**Table of change in volume per atom and distance to the site's neighbours for point defects in crystals that contain iron**

The following table holds calculated values. It gives the change in volume per atom and distance to the site's neighbours for 10 point defects in crystals that contain iron. The calculations used PET-OMat-S in UPET.

```
crystal,crystal structure,defect,change in volume (%),mean distance to neighbours (Å)
Fe3C,Pnma,"Mn-doped, cell of 32 atoms",-0.12,2.0011
FeNi4,I4/m,"Co-doped, cell of 30 atoms",0.06,2.4877
SrFe2P4O14,P-1,"Ti-doped, cell of 42 atoms",-0.01,1.9718
FeCo3S8,R-3,"Se-doped, cell of 24 atoms",1.28,2.3336
MnFe5,P-3m1,3.33% Cr,0.31,2.4507
Ga4FeCo3,P4/mmm,"Si-doped, cell of 32 atoms",-0.70,2.4321
LuFe2,cubic Laves,"Mn-doped, cell of 24 atoms",-0.02,2.5223
FeAs2,Pnnm,"Sn-doped, cell of 24 atoms",2.16,2.5668
MnFeCo2Ni4,Pmm2,25% Cu,0.70,2.5226
AlFe2O4,spinel,"Zn-doped, cell of 28 atoms",2.84,1.9853
```

The distance to the site's neighbours does not follow the change in volume per atom in any clear way here. The largest change in volume per atom belongs to Zn-doped AlFe2O4. The smallest change in volume per atom belongs to Si-doped Ga4FeCo3.